Maximum atomic spin moment, density of states near the Fermi level and Fermi velocity computed for crystals of three elements

Here are 10 crystals of three elements. For each I give the maximum atomic spin moment, density of states near the Fermi level and Fermi velocity as I calculated them at the PBE level with VASP. All structures had been relaxed with LDA first, and I used them as they were.

```
crystal  structure  max. spin moment of an atom (μB)  DOS within 0.2 eV of the Fermi level (states/eV per atom)  mean Fermi velocity (×10⁵ m/s)
Fe2SeO       I-4m2                              2.73                                                       0.86                             1.4
Mn2SeO       I-4m2                              3.06                                                       0.71                             1.7
Cr2SeO       P-4m2                              2.79                                                       0.32                             2.1
Mn2FeCo       Pmmm                              2.26                                                       1.26                             2.3
Mn2CoRu       Pmmm                              2.14                                                       1.57                             2.5
Mn2CoPd       Pmmm                              2.47                                                       1.47                             2.5
FeNiB2        Amm2                              0.79                                                       0.45                             2.9
FeCo2Ni     P4/mmm                              2.52                                                       0.92                             3.0
TaCrC2        R-3m                              1.70                                                       0.54                             3.6
CoIrRu        P3m1                              1.24                                                       1.19                             4.2
```

The maximum atomic spin moment ranges from 0.79 μB for FeNiB2 up to 3.06 μB for Mn2SeO. There is a loose tendency for crystals with a higher Fermi velocity to have a smaller maximum atomic spin moment. I'd point out FeCo2Ni and Mn2CoRu as a counterexample. FeCo2Ni has a Fermi velocity of 3.0 ×10⁵ m/s and Mn2CoRu one of 2.5 ×10⁵ m/s, while their maximum atomic spin moments are 2.52 μB and 2.14 μB, so the maximum atomic spin moment of FeCo2Ni is larger. I see this again for TaCrC2 against FeNiB2. The values of 3.6 ×10⁵ m/s and 2.9 ×10⁵ m/s make TaCrC2 the one with the higher Fermi velocity, whereas its maximum atomic spin moment, at 1.70 μB, is larger than the value for FeNiB2, 0.79 μB. Among the 3 crystals that contain selenium, the mean maximum atomic spin moment is 2.86 μB, compared with 1.87 μB for the remaining ones.